The minimum direct gaps of crystals of space group C2/m

The table lists the minimum direct gaps of 7 crystals of space group C2/m, calculated with LDA in VASP. A relaxation with r2SCAN preceded these calculations and supplied the crystal structures. The mean atomic mass is determined by the formula and is independent of the calculations.

```
crystal     minimum direct gap (eV)  mean atomic mass (u)
Si7Ge                         0.520                    34
Na2HfZnO4                     3.239                    44
ScGaN2                        1.301                    36
MgV2O6                        2.634                    25
Na3In2CoO6                    1.094                    38
ZrSi3O8                       2.928                    25
ScAlN2                        1.549                    25
```

- The minimum direct gap is largest for Na2HfZnO4, with 3.239 eV, and smallest for Si7Ge, with 0.520 eV.
- The table shows no clear relation between the minimum direct gap and the mean atomic mass.
- Averaged over the 4 crystals that contain oxygen, the minimum direct gap is 2.474 eV, compared with 1.123 eV for the remaining entries.